Calculated values of maximum zone-centre phonon frequency without LO shift, minimum optical phonon frequency, volume per atom and shear modulus across crystals that contain gallium

The table that follows reports the maximum zone-centre phonon frequency without LO shift, minimum optical phonon frequency, volume per atom and shear modulus of 10 crystals that contain gallium, each calculated with vdW-DF-cx in SIESTA 5.4.2.

```
crystal      structure  max. phonon at Γ, no LO shift (cm⁻¹)  min. optical phonon at Γ (cm⁻¹)  volume per atom (Å³)  shear modulus (GPa)
VGa             P4/mmm                                 283.7                            178.7                13.773                59.90
GaN           wurtzite                                 659.8                            142.3                11.666               105.58
Sc2GaInS6           R3                                 344.2                             71.3                20.739                27.17
Sc2GaInSe6          R3                                 248.1                             58.1                24.095                22.00
GaInS2             R3m                                 327.3                             50.8                24.063                19.30
GaIn3Sb2As2        R3m                                 216.7                             28.8                30.823                20.53
GaTlSb2          P-4m2                                 190.9                             21.8                33.613                17.35
GaInS2          P6_3mc                                 326.9                             20.7                23.903                19.43
GaInS2           P-6m2                                 340.8                             19.1                23.934                19.97
Ga3InTe2Se2       P3m1                                 285.9                             18.1                28.897                14.43
```

In general, the shear modulus is higher where the minimum optical phonon frequency is higher, although the trend is not strict. Compare GaInS2 (R3m) with GaInS2 (P-6m2). The minimum optical phonon frequency is higher for GaInS2 (R3m) (50.8 cm⁻¹ against 19.1 cm⁻¹), but the shear modulus of GaInS2 (R3m) is lower (19.30 GPa against 19.97 GPa). Of the entries, 7 crystals contain indium, and their mean shear modulus is 20.40 GPa, whereas the remaining crystals average 60.94 GPa. Among these crystals, GaN has the highest shear modulus at 105.58 GPa, while Ga3InTe2Se2 has the lowest at 14.43 GPa.